A table of density and lattice parameter a for crystals with the diamond structure

This table gathers density and lattice parameter a for 10 crystals with the diamond structure. All of them came from PBEsol calculations run in the unnamed plane-wave code.

| crystal | density (g/cm³) | a (Å) |
|---|---|---|
| Li | 0.45 | 5.878 |
| Be | 1.03 | 4.874 |
| C | 3.55 | 3.553 |
| Se | 4.35 | 6.223 |
| Zr | 5.24 | 6.137 |
| Cr | 5.50 | 5.008 |
| Cu | 5.90 | 5.231 |
| Ni | 6.21 | 5.007 |
| Fe | 6.69 | 4.805 |
| Bi | 7.55 | 7.165 |

The lattice parameters a did not follow the densities in any evident way. The lattice parameter a ranged from 3.553 Å for C to 7.165 Å for Bi.